Crystals that contain rhodium compared by maximum atomic spin moment, formation energy, density of states near the Fermi level and degree of spin polarisation near the Fermi level

The table lists maximum atomic spin moment, formation energy, density of states near the Fermi level and degree of spin polarisation near the Fermi level for 17 crystals that contain rhodium. All values were calculated with PBE in VASP 6.6.1.

```
crystal,structure,max. spin moment of an atom (μB),formation energy (eV/atom),DOS within 0.2 eV of the Fermi level (states/eV per atom),degree of spin polarisation (%)
Co3Rh,Pmm2,1.79,0.03,1.1,36.71
Co2PtRh,Cmmm,1.86,-0.01,1.3,45.42
Fe5CoRh4,P4/m,3.14,-0.03,1.0,75.97
MnRh,CsCl type,3.48,-0.18,0.8,80.16
Co2NiRh,Pmm2,1.84,0.02,1.0,42.83
Co9Rh,Amm2,1.71,0.01,0.9,64.11
CoRhRu,Imm2,0.97,0.09,1.2,18.74
Mn2Ni3Rh3,P-4m2,3.10,-0.12,1.3,37.01
Co2Rh,C2/m,1.86,0.07,1.4,43.91
Co2RhRu,C2/m,1.38,0.14,1.5,13.78
Ni2Rh,CdI2 type,0.78,0.06,1.5,50.14
Co2RhRu,Cm,1.43,0.10,1.3,0.13
NiCuRh,Fmm2,0.61,0.16,1.4,39.01
Co4AgRh,P-6,1.79,0.22,0.8,68.45
Co2RhIr,R-3m,1.69,0.06,1.5,18.34
Co4NiRh,Cm,1.76,0.02,1.0,53.40
CuRh,Pmma,0.65,0.12,1.2,13.98
```

MnRh has the largest maximum atomic spin moment in the table, 3.48 μB. NiCuRh has the smallest maximum atomic spin moment, 0.61 μB. Sort the rows by formation energy, and the maximum atomic spin moment mostly falls. Co4AgRh and Ni2Rh go against this. Co4AgRh has the higher formation energy (0.22 eV/atom against 0.06 eV/atom) but the larger maximum atomic spin moment (1.79 μB against 0.78 μB). Compare also Co2Rh and Co9Rh. Co2Rh has the higher formation energy: 0.07 eV/atom, while Co9Rh has 0.01 eV/atom. Its maximum atomic spin moment is nevertheless larger: 1.86 μB, while Co9Rh has 1.71 μB.